## Films with (100) faces that contain phosphorus: ionisation energy and minimum direct gap

Listed are 9 films with (100) faces that contain phosphorus with their ionisation energy and minimum direct gap, all computed at the HSE06@PBE level in GPAW. All calculations use structures relaxed earlier with PBEsol.

\begin{tabular}{lrrrr}
\hline
crystal & crystal structure & film & ionisation energy (eV) & minimum direct gap (eV) \\
\hline
InBAsP(100) & Pmn2\_1 & 5.5 Å & 5.46 & 1.06 \\
BaLiGaP2(100) & I-4m2 & 7.9 Å & 4.23 & 1.07 \\
AlGa2P2N(100) & Imm2 & 7.2 Å & 5.58 & 1.29 \\
Al2GaP3(100) & Imm2 & 5.8 Å & 6.01 & 1.34 \\
Ga2AsP(100) & Pmn2\_1 & 7.9 Å & 5.55 & 1.79 \\
Al3In2AsP4(100) & Imm2 & 8.0 Å & 5.97 & 2.05 \\
Al3In2P5(100) & Imm2 & 8.0 Å & 6.04 & 2.12 \\
Al2Ga2P3Cl3(100) & – & 10 Å, P at the surface & 5.96 & 2.30 \\
Al2Ga2P2NCl3(100) & – & 10 Å, N at the surface & 7.03 & 3.04 \\
\hline
\end{tabular}

Of these crystals, Al2Ga2P2NCl3(100) has the highest ionisation energy, at 7.03 eV, and BaLiGaP2(100) the lowest ionisation energy, at 4.23 eV. A higher ionisation energy tends to go with a larger minimum direct gap. Against this, Al2GaP3(100) has a higher ionisation energy than Al2Ga2P3Cl3(100) (6.01 eV against 5.96 eV) but a smaller minimum direct gap (1.34 eV against 2.30 eV). Similar ionisation energy does not imply similar minimum direct gap: Al2GaP3(100) and Al2Ga2P3Cl3(100) have 6.01 eV and 5.96 eV but 1.34 eV and 2.30 eV. Crystals that contain aluminium (6 in the table) average 6.10 eV in ionisation energy, the remaining ones 5.08 eV.